### Table of density of states near the Fermi level and electron mean free path at 300 K for crystals that contain indium

For 11 crystals that contain indium, density of states near the Fermi level and electron mean free path at 300 K were calculated with r2SCAN using the unnamed code. The results are given below.

| crystal | structure | DOS within 0.2 eV of the Fermi level (states/eV per atom) | electron mean free path at 300 K (nm) |
|---|---|---|---|
| Sc3InB | Pm-3m | 0.788 | 3 |
| LiInSn | half-Heusler | 0.415 | 5 |
| In2Ni6C | Fm-3m | 0.634 | 6 |
| La3InN | Pm-3m | 0.430 | 7 |
| Hf2InN | P6_3/mmc | 0.343 | 8 |
| InAu2Pd | P4/mmm | 0.410 | 8 |
| InNiAu2 | I-4m2 | 0.449 | 9 |
| InNi3N | Pm-3m | 0.323 | 11 |
| In4AgAu | P4/mmm | 0.358 | 14 |
| InCuAg | half-Heusler | 0.368 | 16 |
| Hf2InC | R3m | 0.228 | 20 |

Electron mean free path at 300 K ranges from 3 nm for Sc3InB to 20 nm for Hf2InC. In general, where the electron mean free path at 300 K is longer, the density of states near the Fermi level is lower. The tendency does not hold for InNiAu2 compared with LiInSn. Although the electron mean free path at 300 K of InNiAu2 is longer (9 nm against 5 nm), its density of states near the Fermi level, 0.449 states/eV per atom, is higher than the 0.415 states/eV per atom of LiInSn. InCuAg and Hf2InN also run counter to the tendency. Of the two, InCuAg has the longer electron mean free path at 300 K (16 nm versus 8 nm), while its density of states near the Fermi level is higher (0.368 states/eV per atom versus 0.343 states/eV per atom).